The table holds 8 crystals of space group R-3c that contain oxygen with their band gap and lattice parameter c, all calculated with r2SCAN+rVV10 using VASP.

```
crystal,band gap (eV),c (Å)
In2O3,1.77,14.5189
V2O3,0.00,14.0001
CaCO3,5.72,16.7892
B2O3,5.38,17.4968
YAlO3,5.65,12.6004
LaGaO3,4.48,13.3194
AlGaO3,3.74,12.9755
Sc2O3,4.74,14.2213
```

B2O3 has the largest lattice parameter c in the table (17.4968 Å), and YAlO3 has the smallest lattice parameter c (12.6004 Å). I checked whether the lattice parameter c tracks the band gap, and in this set it does not in any clear way. Similar band gap, different lattice parameter c: CaCO3 has 5.72 eV and 16.7892 Å, YAlO3 has 5.65 eV and 12.6004 Å.